## Crystals of space group Amm2: formation energy, density, minimum optical phonon frequency and mean nearest-neighbour distance

The table lists the formation energy, density, minimum optical phonon frequency and mean nearest-neighbour distance of 11 crystals of space group Amm2, calculated with MACE-MPA-0+D3(BJ) in MACE.

```
crystal    formation energy (eV/atom)  density (g/cm³)  min. optical phonon at Γ (cm⁻¹)  mean nearest-neighbour distance (Å)
B3PN2                          -0.371             2.33                          -302.72                                1.541
MgSiAs2O8                      -1.844             3.97                           115.42                                1.738
KScZr2O6                       -3.198             4.16                            59.73                                2.106
Ca2TaBiO6                      -2.614             4.47                           -45.20                                2.011
KYTi2O6                        -3.214             4.50                           -63.34                                2.023
KYZr2O6                        -3.292             4.68                           -67.97                                2.154
MgZn2CdO4                      -1.730             5.02                            38.59                                2.000
KYSn2O6                        -2.303             5.71                           -58.61                                2.148
Sr2ZrPbO6                      -2.653             6.26                           -27.19                                2.182
LaNbPb2O6                      -2.352             6.93                            48.26                                2.088
Ba2TaBiO6                      -2.676             7.51                            26.56                                2.158
```

In general, the formation energy is lower where the mean nearest-neighbour distance is larger. KYSn2O6 and KYTi2O6 are one exception. KYSn2O6 has the larger mean nearest-neighbour distance of the two, 2.148 Å compared with 2.023 Å, while its formation energy, -2.303 eV/atom, is higher than that of KYTi2O6, -3.214 eV/atom. Of the crystals listed, B3PN2 has the highest formation energy (-0.371 eV/atom) and KYZr2O6 the lowest (-3.292 eV/atom).

Imaginary phonon frequencies are listed in the table as negative numbers. Their presence shows that the structure, as given, is not stable.